Calculations with TPSS in VASP 6.6.1 were carried out for 18 crystals that contain yttrium. The table lists the resulting formation energy, band gap and density. The mean atomic mass listed was obtained from the formula of each crystal.

```
crystal   structure  formation energy (eV/atom)  mean atomic mass (u)  band gap (eV)  density (g/cm³)
Y4As2Se3      P-6m2                     -1.5220                    82           0.00              4.9
YSc2InN4       R-3m                     -1.3705                    44           0.75              5.8
YB2C2        P4/mbm                     -0.5669                    27           0.00              4.4
YC6           Pm-3m                      1.9667                    23           0.00              3.9
YSc2GaN4       R-3m                     -1.4209                    38           0.50              5.4
KYMgN2        P-4m2                     -0.6864                    36           1.11              2.7
Y4AsPSe3      P-6m2                     -1.5040                    78           0.00              4.7
YB6           Pm-3m                     -0.4342                    22           0.00              3.7
Y5InN6         P2/m                     -1.4856                    54           0.68              6.2
Y2Si2O7        C2/m                     -3.3259                    31           5.14              4.0
Y6O           P-31m                     -0.8368                    78           0.00              4.8
KYS2           R-3m                     -1.9902                    48           2.48              3.0
YAlO3        I4/mcm                     -3.4246                    33           3.69              5.4
Y2SiGeO7         Cm                     -3.0043                    36           4.71              4.3
YGa6          Pm-3m                      0.4490                    72           0.00              4.2
Y2ScInN4       Pmmm                     -1.3102                    49           0.69              6.0
LiYO2      I4_1/amd                     -2.9903                    32           4.42              4.2
YAlO3      P6_3/mmc                     -3.3421                    33           3.68              4.6
```

In most cases, the crystals with the higher formation energy showed the smaller band gap. Against the tendency, KYMgN2 shows a higher formation energy than Y4As2Se3 (-0.6864 eV/atom vs. -1.5220 eV/atom), while its band gap is larger (1.11 eV vs. 0.00 eV). The 6 crystals that contain oxygen had a mean band gap of 3.61 eV, the others one of 0.52 eV.